## Calculated mean nearest-neighbour distance, density of states near the Fermi level and surface energy of films that contain silicon

Calculated with LDA in Quantum ESPRESSO, the mean nearest-neighbour distance, density of states near the Fermi level and surface energy of 11 films that contain silicon are set out below.

```
crystal         crystal structure    film  mean nearest-neighbour distance (Å)  DOS within 0.2 eV of the Fermi level (states/eV per atom)  surface energy (J/m²)
BaSi2(11-20)               P6/mmm  10.2 Å                                2.700                                                       0.32                  0.566
ZnSiAsP(11-20)                R3m   5.7 Å                                2.247                                                       0.33                  0.881
NbSiC2(10-10)              P6_3mc   8.3 Å                                1.909                                                       0.34                  1.846
CoNiSi4(11-20)               R-3m   7.5 Å                                2.278                                                       0.38                  1.875
TiSi2(001)                   Fddd  10.6 Å                                2.495                                                       0.57                  2.232
MnCoSi(010)                  Pnma   3.5 Å                                2.311                                                       0.83                  2.739
Ta2Si(101)                 I4/mcm   5.8 Å                                2.538                                                       0.84                  2.958
VSi2(001)                    Fddd   8.3 Å                                2.434                                                       0.85                  2.395
LaSi(001)                    Pnma   8.9 Å                                2.743                                                       0.97                  1.308
TiSi(001)                    Pnma   7.4 Å                                2.419                                                       1.02                  2.857
TiVSi4(010)                  Amm2   3.4 Å                                2.418                                                       1.16                  2.409
```

Of the crystals listed, Ta2Si(101) has the highest surface energy (2.958 J/m²) and BaSi2(11-20) the lowest surface energy (0.566 J/m²). Crystals with a higher surface energy tend to have a higher density of states near the Fermi level as well.

TiSi2(001) is an exception: its surface energy is higher than that of LaSi(001) (2.232 J/m² against 1.308 J/m²), yet its density of states near the Fermi level is lower (0.57 states/eV per atom against 0.97 states/eV per atom). Ta2Si(101) and TiVSi4(010) likewise break the trend. The surface energy of Ta2Si(101) is higher, at 2.958 J/m² compared with 2.409 J/m², whereas its density of states near the Fermi level is lower: 0.84 states/eV per atom against 1.16 states/eV per atom for TiVSi4(010).